**Calculated density and Young's modulus of crystals that contain indium**

The table lists the density and Young's modulus of 11 crystals that contain indium, calculated with PBE in the unnamed plane-wave code. The mean atomic mass follows from the chemical formula alone.

| crystal | density (g/cm³) | Young's modulus (GPa) | mean atomic mass (u) |
|---|---|---|---|
| GaInAsP (R3m) | 4.806 | 87.2 | 72.6 |
| Sc3GaIn2N6 (C2/m) | 6.087 | 283.3 | 43.2 |
| YGaInN3 (Cc) | 5.796 | 127.4 | 52.6 |
| Al2InSb3 (Imm2) | 4.611 | 64.5 | 89.0 |
| In3AsP2 (I-4m2) | 4.850 | 73.0 | 80.2 |
| InCu2Ag (P4/mmm) | 9.121 | 69.8 | 87.4 |
| Ga5InP6 (Cm) | 4.129 | 114.7 | 54.1 |
| AlGa2In3As3P3 (P31c) | 4.585 | 79.5 | 69.0 |
| Al5In3As2P6 (C2) | 3.612 | 97.6 | 50.9 |
| Al3InO6 (R-3) | 4.935 | 260.8 | 29.2 |
| InHO2 (Pmn2_1) | 5.889 | 152.4 | 37.0 |

Crystals with a higher mean atomic mass tend to have a lower Young's modulus. The tendency does not hold for GaInAsP and AlGa2In3As3P3. Although GaInAsP has a higher mean atomic mass, 72.6 u against 69.0 u, its Young's modulus of 87.2 GPa is higher than the 79.5 GPa of AlGa2In3As3P3. Sc3GaIn2N6 has the highest Young's modulus in the set, 283.3 GPa, while Al2InSb3 has the lowest Young's modulus, 64.5 GPa.

PBE usually overestimates volumes slightly. As a result, it slightly underestimates densities.